This table gives the longitudinal speed of sound and mean nearest-neighbour distance of 15 crystals of three elements. All values were calculated with PET-MAD-S 1.6 using UPET.

```
crystal           structure  longitudinal speed of sound (km/s)  mean nearest-neighbour distance (Å)
RbK3Bi8               P-4m2                                2.50                                 3.50
Sr3CaMg8               P3m1                                4.65                                 3.37
La2YCd3               P-3m1                                3.32                                 3.29
KAsTe2               P4/mbm                                2.49                                 2.99
Rb2Pd3Te4              Fddd                                2.12                                 2.92
Li2AlRu               F-43m                                5.60                                 2.59
MgAl2Se4             spinel                                5.16                                 2.55
HfTi7Si8                 Pm                                7.21                                 2.48
TiIrSi2              P2_1/m                                5.52                                 2.43
YInN2                  R-3m                                6.46                                 2.37
Ta5NbN6                  Cm                                6.19                                 2.08
SrGeO3     cubic perovskite                                7.71                                 2.06
BiVO4                  Cmmm                                5.90                                 1.94
Si4GeC5                 R3m                               10.63                                 1.89
V2Cd2O7                C2/m                                5.32                                 1.80
```

- The mean nearest-neighbour distance ranges from 1.80 Å for V2Cd2O7 to 3.50 Å for RbK3Bi8.
- As a rule, though with some exceptions, I find a lower longitudinal speed of sound for crystals whose mean nearest-neighbour distance is larger.
- For HfTi7Si8 and V2Cd2O7, the trend is reversed: HfTi7Si8 has the larger mean nearest-neighbour distance of the two (2.48 Å and 1.80 Å), but the longitudinal speed of sound of HfTi7Si8 (7.21 km/s) is higher than that of V2Cd2O7 (5.32 km/s).
- Likewise, Sr3CaMg8 does not follow the trend when compared with Rb2Pd3Te4. With a mean nearest-neighbour distance of 3.37 Å, Sr3CaMg8 exceeds the 2.92 Å of Rb2Pd3Te4, while its longitudinal speed of sound (4.65 km/s) is higher than the 2.12 km/s found for Rb2Pd3Te4.